## The calculated band gap and effective electron mass of a set of single layers

What follows is a set of 7 single layers, with the band gap and effective electron mass of each worked out by calculation with PBEsol in PySCF 2.15.1. The structures used here come from an earlier relaxation with PBE, a different method from the one used for the values.

| crystal | band gap (eV) | electron mass (mₑ) |
|---|---|---|
| GaTe | 1.31 | 0.273 |
| HfSeS | 0.93 | 0.356 |
| GaS | 2.18 | 0.207 |
| GaSe | 1.69 | 0.145 |
| ZnCdBr4 | 3.29 | 0.342 |
| CdHgBr4 | 2.27 | 0.447 |
| SnSeS | 0.91 | 0.322 |

No crystal in the table has a band gap above that of ZnCdBr4, which comes to 3.29 eV, and none falls below that of SnSeS, at 0.91 eV. In this table, the band gap does not rise or fall in any consistent way with the effective electron mass.